# Crystals that contain aluminium: elastic constant C11, heat capacity at 300 K, Debye temperature and maximum zone-centre phonon frequency without LO shift

Each row is one of 14 crystals that contain aluminium. The columns give the elastic constant C11, heat capacity at 300 K, Debye temperature and maximum zone-centre phonon frequency without LO shift. These were calculated in UPET with PET-OMAD-S.

```
crystal               C11 (GPa)  isobaric heat capacity at 300 K (J/(K·mol of atoms))  elastic Debye temperature (K)  max. phonon at Γ, no LO shift (cm⁻¹)
AlInSbAs (P3m1)           86.50                                                    23                         244.85                                 332.1
Al3Ag (P4/mmm)           140.60                                                    24                         353.67                                 291.7
AlP (zinc blende)        121.26                                                    21                         518.23                                 431.8
SrAl2 (cubic Laves)       97.78                                                    24                         374.64                                 285.6
Al2GaN3 (P3m1)           367.09                                                    16                         759.32                                 767.4
AlB2AsP2 (I-4m2)         222.67                                                    18                         616.53                                 687.4
Al2NiMo (Heusler)        204.40                                                    23                         389.50                                 326.0
AlAg (I4_1/amd)          142.37                                                    25                         228.98                                 288.6
Al3Ag (P-6m2)            126.66                                                    24                         301.00                                 311.6
Al2Pt (antifluorite)     181.48                                                    23                         307.94                                 294.7
Al2Cu (antifluorite)     159.13                                                    23                         475.63                                 282.5
AlN (zinc blende)        282.19                                                    15                         898.28                                 646.3
Al2CoCu (Heusler)        179.12                                                    23                         446.36                                 324.8
AlInO3 (P6_3/mmc)        296.77                                                    18                         593.70                                 749.1
```

The Debye temperature is highest for AlN (898.28 K) and lowest for AlAg (228.98 K). The Debye temperature and the heat capacity at 300 K tend to move in opposite directions. A higher Debye temperature mostly goes with a lower heat capacity at 300 K. SrAl2 is an exception. Its Debye temperature is higher than that of AlInSbAs (374.64 K against 244.85 K). But its heat capacity at 300 K is higher: 24 J/(K·mol of atoms) against 23 J/(K·mol of atoms).